### Table of electron affinity, band gap and ionisation energy for films with (110) faces

Using rev-vdW-DF2 as implemented in VASP 6.6.1, the electron affinity, band gap and ionisation energy were computed for 7 films with (110) faces. The table summarizes these values. Structural relaxation was done separately, with r2SCAN, before the properties were calculated.

```
crystal       crystal structure    film  electron affinity (eV)  band gap (eV)  ionisation energy (eV)
ThCl4(110)             I4_1/amd  17.9 Å                    4.67           3.62                     8.3
Zn3SO2(110)              Cmc2_1  10.2 Å                    4.84           1.70                     6.5
AgGaS2(110)               I-42d   8.0 Å                    4.46           1.69                     6.2
InAgSe2(110)              I-42d   4.3 Å                    4.24           1.80                     6.0
BP(110)             zinc blende   6.4 Å                    5.30           0.64                     5.9
MgGeP2(110)               I-42d   8.2 Å                    4.47           1.06                     5.5
InSb(110)           zinc blende   6.9 Å                    4.52           0.23                     4.7
```

In this set, BP(110) stands at the top in electron affinity, with 5.30 eV, and InAgSe2(110) at the bottom, with 4.24 eV. The electron affinity does not follow the band gap in any evident way here.